## Worked example: density and minimum direct gap of crystals of space group R3m that contain nitrogen

For this exercise we take 17 crystals of space group R3m that contain nitrogen and tabulate their density and minimum direct gap, values that were calculated with PBEsol using GPAW.

| crystal | density (g/cm³) | minimum direct gap (eV) |
|---|---|---|
| InBN2 | 6.2 | 0.844 |
| ZrGe2N4 | 6.1 | 0.954 |
| HfGe2N4 | 8.0 | 1.001 |
| Ge2SnN4 | 6.9 | 1.006 |
| ScInN2 | 5.3 | 1.343 |
| MgSiN2 | 3.1 | 1.540 |
| TiSi2N4 | 4.1 | 1.585 |
| AgNO3 | 4.7 | 2.105 |
| ZrSi2N4 | 4.7 | 2.203 |
| LaAgNCl | 6.2 | 2.253 |
| HfSi2N4 | 6.8 | 2.329 |
| ScBN2 | 3.6 | 2.549 |
| Si2GeN4 | 4.9 | 2.560 |
| ScAlN2 | 3.4 | 3.099 |
| NaSeCN | 2.5 | 3.340 |
| AlBN2 | 3.3 | 3.821 |
| KCNO | 1.7 | 4.712 |

The density ranges from 1.7 g/cm³ for KCNO up to 8.0 g/cm³ for HfGe2N4. Broadly speaking, the crystals with a higher density are those with a smaller minimum direct gap, though the link is a tendency rather than a rule. One exception is Si2GeN4 compared with MgSiN2. Its density of 4.9 g/cm³ exceeds the 3.1 g/cm³ of MgSiN2, while its minimum direct gap of 2.560 eV is larger than the 1.540 eV of MgSiN2. The same kind of reversal occurs for HfSi2N4 relative to ScInN2. Here HfSi2N4 is the crystal with the higher density, 6.8 g/cm³ as opposed to 5.3 g/cm³, while its minimum direct gap turns out to be larger than that of ScInN2 (2.329 eV against 1.343 eV). The series TiSi2N4 4.1 g/cm³, ZrSi2N4 4.7 g/cm³, HfSi2N4 6.8 g/cm³ replaces a single element by the next one down its group, and each step raises the density.